## Calculated values of shear modulus and elastic constant C11 for crystals that contain tellurium

Using UPET with PET-MAD-S 1.6, I obtained the shear modulus and elastic constant C11 of 11 crystals that contain tellurium, listed in the table below.

```
crystal,structure,shear modulus (GPa),C11 (GPa)
HfRuTe,half-Heusler,51.78,228.4
Ni3Sn2Te2,R-3m,25.63,103.2
AlCuTe2,R-3m,21.42,102.9
PbTe,rock salt,20.13,104.3
CdPb3Te2Se2,R3m,16.54,63.6
ZnCd2Te3,I-4m2,16.31,66.2
Cd5TeS4,R3m,15.30,80.6
K2Ag2TeSe,P4mm,13.82,53.7
Cd6Te5S,P-4m2,13.50,63.0
MoTeS,F-43m,11.86,59.5
Cd4HgTe5,I-4,9.35,47.3
```

Of the crystals in the table, HfRuTe has the highest elastic constant C11 (228.4 GPa) and Cd4HgTe5 the lowest (47.3 GPa). In general, the shear modulus is higher where the elastic constant C11 is higher, though not in every case. The tendency does not hold for Cd5TeS4 and CdPb3Te2Se2. The elastic constant C11 of Cd5TeS4 is higher (80.6 GPa, against 63.6 GPa for CdPb3Te2Se2). Its shear modulus is lower (15.30 GPa, against 16.54 GPa).